**Table of maximum atomic spin moment, density and mean nearest-neighbour distance: crystals of three elements**

For this table we calculated the maximum atomic spin moment, density and mean nearest-neighbour distance of 12 crystals of three elements, using r2SCAN as implemented in the unnamed code. Unlike the other columns, the mean atomic mass is worked out from the formula alone.

| crystal | max. spin moment of an atom (μB) | density (g/cm³) | mean nearest-neighbour distance (Å) | mean atomic mass (u) |
|---|---|---|---|---|
| Cu2SnO4 (spinel) | 0.68 | 6.5 | 2.0148 | 44.3 |
| Zn5CuO6 (Cm) | 0.63 | 5.7 | 1.9612 | 40.5 |
| GdPtSb (half-Heusler) | 7.03 | 10.8 | 2.8706 | 158.0 |
| FeNi6Pt (Cmmm) | 3.16 | 11.0 | 2.4772 | 75.4 |
| BaNi4O8 (R-3m) | 1.65 | 4.7 | 1.9455 | 38.5 |
| Al2NiS4 (C2/m) | 1.41 | 3.4 | 2.3612 | 34.4 |
| FePdPt2 (P4/mmm) | 3.57 | 15.7 | 2.7400 | 138.1 |
| V2CrRh5 (Amm2) | 2.81 | 10.3 | 2.6255 | 83.6 |
| AlCo2O4 (spinel) | 2.83 | 5.1 | 1.8562 | 29.8 |
| Fe2CoPb (F-43m) | 2.99 | 11.0 | 2.6430 | 94.5 |
| Fe5Co4Pt (P4/mmm) | 3.19 | 9.9 | 2.4776 | 71.0 |
| BaMnF6 (Fm-3m) | 2.57 | 3.0 | 1.9036 | 38.3 |

Of all entries, Zn5CuO6 has the smallest maximum atomic spin moment and GdPtSb the largest, at 0.63 μB and 7.03 μB respectively. Crystals with a higher density tend to have a larger maximum atomic spin moment as well, though not in every case.

One exception is Zn5CuO6. Its density is higher than that of BaMnF6 (5.7 g/cm³ against 3.0 g/cm³), yet its maximum atomic spin moment is smaller (0.63 μB against 2.57 μB). The 4 crystals that contain platinum have a mean maximum atomic spin moment of 4.24 μB. The others average 1.95 μB. Similar density does not guarantee similar maximum atomic spin moment: GdPtSb has 10.8 g/cm³ and 7.03 μB, while Fe2CoPb has 11.0 g/cm³ and 2.99 μB.